This section turns to 10 crystals that contain silicon, whose minimum direct gaps were computed with PBE as implemented in GPAW 26.7.0 and are listed in the table that follows. Structural relaxation had been performed earlier with PBEsol, and the resulting crystal structures were used as they were. It should be kept in mind that the mean atomic mass is determined by the formula and is not an outcome of the calculations.

```
crystal	mean atomic mass (u)	minimum direct gap (eV)
CaCu2SiTe4 (I-42m)	88.21	1.253
RuSi (P2_13)	64.58	0.321
MgSiAs2 (I-42d)	50.56	1.160
Si7Ge3 (Imm2)	41.45	0.424
HfSi2GeO8 (I-4m2)	36.27	1.606
Si9Ge (Cm)	32.54	0.917
MgSiP2 (I-42d)	28.58	1.272
TiSi3O8 (R3m)	21.68	4.417
TiSi3O8 (Cmmm)	21.68	1.817
SiC (wurtzite)	20.05	4.031
```

Within this set, TiSi3O8 (R3m) has the largest minimum direct gap, at 4.417 eV, whereas RuSi has the smallest minimum direct gap, at 0.321 eV. In most cases, a crystal whose minimum direct gap is larger than that of another has the lower mean atomic mass of the two, though some pairs depart from this pattern. An exception can be seen in CaCu2SiTe4 compared with Si7Ge3, since CaCu2SiTe4 has a larger minimum direct gap (1.253 eV as opposed to 0.424 eV) but a higher mean atomic mass (88.21 u as opposed to 41.45 u). Although the minimum direct gap of CaCu2SiTe4 (1.253 eV) is almost identical to that of MgSiP2 (1.272 eV), the two differ markedly in mean atomic mass, with 88.21 u against 28.58 u.